Calculated c-axis product of resistivity and mean free path and Debye temperature of crystals of space group P4/mmm

In the table that follows, 9 crystals of space group P4/mmm are listed together with their c-axis product of resistivity and mean free path and Debye temperature. These values were not measured but calculated, with PBEsol in the unnamed code.

```json
[
  {"crystal": "TiTa2Ru3", "c-axis product of resistivity and mean free path (×10⁻¹⁶ Ω m²)": 6.1, "elastic Debye temperature (K)": 355.66},
  {"crystal": "ZrTaCN", "c-axis product of resistivity and mean free path (×10⁻¹⁶ Ω m²)": 7.0, "elastic Debye temperature (K)": 619.19},
  {"crystal": "NbAl3Ni2", "c-axis product of resistivity and mean free path (×10⁻¹⁶ Ω m²)": 12.0, "elastic Debye temperature (K)": 522.40},
  {"crystal": "AlRu3Mo2", "c-axis product of resistivity and mean free path (×10⁻¹⁶ Ω m²)": 12.0, "elastic Debye temperature (K)": 461.70},
  {"crystal": "RhW", "c-axis product of resistivity and mean free path (×10⁻¹⁶ Ω m²)": 8.4, "elastic Debye temperature (K)": 438.99},
  {"crystal": "ScTiN2", "c-axis product of resistivity and mean free path (×10⁻¹⁶ Ω m²)": 9.4, "elastic Debye temperature (K)": 943.31},
  {"crystal": "Sc3AlCu2", "c-axis product of resistivity and mean free path (×10⁻¹⁶ Ω m²)": 18.7, "elastic Debye temperature (K)": 405.73},
  {"crystal": "AlRu2Mo3", "c-axis product of resistivity and mean free path (×10⁻¹⁶ Ω m²)": 22.7, "elastic Debye temperature (K)": 470.57},
  {"crystal": "In2Ni", "c-axis product of resistivity and mean free path (×10⁻¹⁶ Ω m²)": 8.6, "elastic Debye temperature (K)": 278.55}
]
```

In this table, knowing the Debye temperature of a crystal said little about its c-axis product of resistivity and mean free path. Of all the crystals listed, ScTiN2 had the highest Debye temperature and In2Ni the lowest. The Debye temperature of AlRu3Mo2, 461.70 K, lay close to that of AlRu2Mo3, 470.57 K. Their c-axis product of resistivity and mean free path, on the other hand, was clearly different: 12.0 ×10⁻¹⁶ Ω m² against 22.7 ×10⁻¹⁶ Ω m².